The density and mean nearest-neighbour distance of 16 crystals of two elements were calculated with PBEsol in GPAW 26.7.0 and are gathered in the table that follows. The mean atomic mass needs no calculation of this kind, since it is fixed by the formula of each crystal.

| crystal | structure | density (g/cm³) | mean atomic mass (u) | mean nearest-neighbour distance (Å) |
|---|---|---|---|---|
| PdAs2 | Pa-3 | 7.92 | 85 | 2.4574 |
| ZrTi5 | P-6m2 | 5.19 | 55 | 2.8348 |
| CuTe | P6_3/mmc | 6.58 | 96 | 2.5068 |
| TiSi | zinc blende | 2.70 | 38 | 2.4769 |
| Au2O3 | Fdd2 | 10.95 | 88 | 2.0019 |
| FeNi | P4/mmm | 8.76 | 57 | 2.4758 |
| CaH2 | P6_3/mmc | 2.18 | 14 | 2.3016 |
| Pd2Ge | P-62m | 10.72 | 95 | 2.5197 |
| In7Bi | P-6m2 | 8.02 | 127 | 3.2933 |
| ZnS | P4_2/mnm | 4.00 | 49 | 2.2950 |
| MgPb | WC type | 7.44 | 116 | 3.2307 |
| TiCd | P4/nmm | 7.37 | 80 | 2.8351 |
| SiO2 | P4_12_12 | 2.28 | 20 | 1.6302 |
| PtPb4 | P4/nbm | 12.83 | 205 | 2.8969 |
| Au4Pt | Im-3m | 15.26 | 197 | 2.5896 |
| RuW | Fd-3m | 16.22 | 142 | 2.7426 |

Of the crystals in the table, In7Bi has the largest mean nearest-neighbour distance, at 3.2933 Å, and SiO2 has the smallest, at 1.6302 Å. As a rule, though with exceptions, a crystal whose mean nearest-neighbour distance is larger also has a higher mean atomic mass. Among the crystals that break the pattern are TiSi and Au2O3, where a larger mean nearest-neighbour distance for TiSi (2.4769 Å against 2.0019 Å) goes with a lower mean atomic mass (38 u against 88 u).